**Crystals that contain silicon compared by elastic constant C13 and transverse speed of sound**

Below are calculated values of elastic constant C13 and transverse speed of sound for 18 crystals that contain silicon. The calculations used PET-OMAD-S in UPET.

| crystal | structure | C13 (GPa) | transverse speed of sound (km/s) |
|---|---|---|---|
| BaSiGe | R3m | 24 | 2.5 |
| SiGe3S8 | R-3m | 25 | 3.4 |
| Si3Ge9Sn4 | P3m1 | 32 | 2.5 |
| SrMg2Si2 | P-3m1 | 32 | 2.2 |
| Si7Ge | P3m1 | 38 | 4.2 |
| Si3GeSn2 | P3m1 | 41 | 2.5 |
| Si7Ge3Sn4 | R3m | 43 | 2.4 |
| Cd2SiGeAs4 | I-4 | 48 | 2.3 |
| Si7C | P3m1 | 54 | 4.8 |
| ZnCuAgSiSe4 | I-4 | 57 | 2.0 |
| Cu2HgSiS4 | I-42m | 69 | 2.3 |
| LaOs2Si2 | I4/mmm | 94 | 2.7 |
| HfPdRuSi2 | I-4m2 | 122 | 3.1 |
| Ta4V6SiGe | P-3m1 | 139 | 2.7 |
| TaNbSi2 | R-3m | 146 | 2.5 |
| Ti2Ta3Si2C3 | R3m | 152 | 2.2 |
| Zn4Si3GeN8 | P-4 | 154 | 4.6 |
| WSi | WC type | 230 | 2.8 |

The elastic constant C13 ranges from 24 GPa for BaSiGe to 230 GPa for WSi. No clear link between transverse speed of sound and elastic constant C13 appears here. The 3 crystals that contain tantalum have a mean elastic constant C13 of 146 GPa. The others have a mean of 71 GPa. Whether each of these crystals can be made is not shown by the calculations. Some are known only in theory.